Calculated minimum optical phonon frequency, maximum zone-centre phonon frequency without LO shift, mean nearest-neighbour distance and density of crystals of two elements

The table below lists the minimum optical phonon frequency, maximum zone-centre phonon frequency without LO shift, mean nearest-neighbour distance and density of 9 crystals of two elements, as calculated with revPBE in Quantum ESPRESSO 7.5.

```
crystal   structure  min. optical phonon at Γ (cm⁻¹)  max. phonon at Γ, no LO shift (cm⁻¹)  mean nearest-neighbour distance (Å)  density (g/cm³)
SiC        wurtzite                           258.31                                   816                               1.8948              3.2
AlN        wurtzite                           236.25                                   702                               1.9091              3.2
GaP        wurtzite                            78.20                                   349                               2.3952              3.9
AlSb       wurtzite                            51.47                                   308                               2.7042              4.0
InP        wurtzite                            53.31                                   309                               2.5924              4.5
InSb       wurtzite                            29.49                                   161                               2.9030              5.2
SnO2         rutile                           114.00                                   695                               2.0968              6.5
Zr3Hf    Cu3Au type                            98.90                                   164                               3.2140              8.0
TaAl         P4/mmm                           210.56                                   295                               2.8403             10.2
```

When the crystals are compared in pairs, the one with the higher minimum optical phonon frequency usually also has the higher maximum zone-centre phonon frequency without LO shift. This does not hold for TaAl compared with GaP. With a higher minimum optical phonon frequency, 210.56 cm⁻¹ versus 78.20 cm⁻¹, TaAl nonetheless has a lower maximum zone-centre phonon frequency without LO shift, 295 cm⁻¹ versus 349 cm⁻¹. The minimum optical phonon frequencies range from 29.49 cm⁻¹ for InSb to 258.31 cm⁻¹ for SiC.